## Calculated density, mean nearest-neighbour distance and band gap of crystals that contain magnesium

For 16 crystals that contain magnesium, the density, mean nearest-neighbour distance and band gap given here were obtained from PBEsol calculations carried out with Quantum ESPRESSO 7.5. The column of mean atomic masses is taken from the formulas and does not come from the calculations. The calculations do not establish that each of these crystals can be made, and some of them have so far existed only on paper.

```
crystal        structure  mean atomic mass (u)  density (g/cm³)  mean nearest-neighbour distance (Å)  band gap (eV)
Mg2TiGeO6           C2/m                  26.5            4.668                                 1.95            2.3
MgZnCd2Hg2O6          Cm                  67.6            7.480                                 2.06            0.0
MgZn3O4             R-3m                  35.6            6.139                                 2.12            1.6
MgCdSn2O6             R3                  47.0            6.452                                 2.07            1.7
Mg3Pd         Cu3Au type                  44.8            4.153                                 2.94            0.0
MgZn6HgS8           P3m1                  54.6            4.475                                 2.34            1.1
BaMgF4              R-3m                  39.6            4.461                                 2.22            5.3
MgSiAsP       I2_12_12_1                  39.6            2.991                                 2.36            1.1
MgSc           CsCl type                  34.6            2.544                                 3.09            0.0
MgScNO            P4/mmm                  24.8            3.944                                 2.18            0.8
La2MgGeO6         P4/mmm                  47.1            6.808                                 2.03            3.0
LaYMgO4             I4mm                  45.2            5.955                                 2.06            2.7
MgHgSnSe2S2           C2                  80.8            5.032                                 2.48            1.2
MgZnGe2O6             R3                  33.1            5.564                                 1.90            3.0
Mg3CdAg4           Im-3m                  77.1            7.209                                 2.85            0.0
BaYMg4             P-6m2                  53.9            3.150                                 3.23            0.0
```

There is a general tendency for the band gap to be smaller in crystals whose mean nearest-neighbour distance is larger. The tendency does not hold for every pair. MgHgSnSe2S2 has the larger mean nearest-neighbour distance (2.48 Å against 2.06 Å for MgZnCd2Hg2O6), yet its band gap of 1.2 eV is larger than that of MgZnCd2Hg2O6, at 0.0 eV.

Of all the crystals in the table, BaYMg4 shows the largest mean nearest-neighbour distance (3.23 Å) and MgZnGe2O6 the smallest (1.90 Å). MgZnCd2Hg2O6 and La2MgGeO6 have nearly the same mean nearest-neighbour distance, 2.06 Å and 2.03 Å, but clearly different values of the band gap, 0.0 eV and 3.0 eV.